Calculations with PBEsol, run in SIESTA, gave the density, volume per atom and formation energy of 13 crystals of three elements, which are listed in the table. The mean atomic mass was taken from the chemical formula and was not calculated.

```
crystal          structure  density (g/cm³)  volume per atom (Å³)  formation energy (eV/atom)  mean atomic mass (u)
Ti3NbO8               C2/m             4.71                  10.7                     -3.1785                  30.4
TaAlO4                  Pc             7.73                   9.7                     -3.0518                  45.3
AlGaO3                 R32             5.18                   9.3                     -2.5078                  28.9
Ba4Te3Se             Pm-3m             5.20                  40.3                     -1.9380                 126.4
AlGaO3    cubic perovskite             4.97                   9.7                     -1.6832                  28.9
MgPtO2                R-3m             9.23                  11.3                     -1.4929                  62.8
KLiTe               P4/nmm             3.30                  29.1                     -1.1328                  57.9
Cr2S3O3               Cmmm             3.21                  16.1                     -0.9086                  31.0
AlInSe2             Pmn2_1             5.17                  24.1                     -0.5774                  74.9
Li2ZnGe              F-43m             4.50                  14.0                     -0.3639                  38.0
YV6Sn6              P6/mmm             7.76                  18.2                     -0.2680                  85.1
Al2Cu5Ag              Amm2             7.84                  12.7                     -0.1589                  59.9
ZnAlIn                P4mm             5.85                  19.6                      0.1596                  69.1
```

Across the table, the volume per atom was generally larger for crystals whose mean atomic mass was higher. MgPtO2 did not follow this tendency. Its mean atomic mass was higher than that of Cr2S3O3 (62.8 u against 31.0 u), yet its volume per atom was smaller, at 11.3 Å³ against 16.1 Å³.

In this set, the volume per atom was largest for Ba4Te3Se, with 40.3 Å³, and smallest for AlGaO3 (R32), with 9.3 Å³. Splitting the table gave a mean volume per atom of 11.1 Å³ for the 6 crystals that contain oxygen and of 22.6 Å³ for the rest.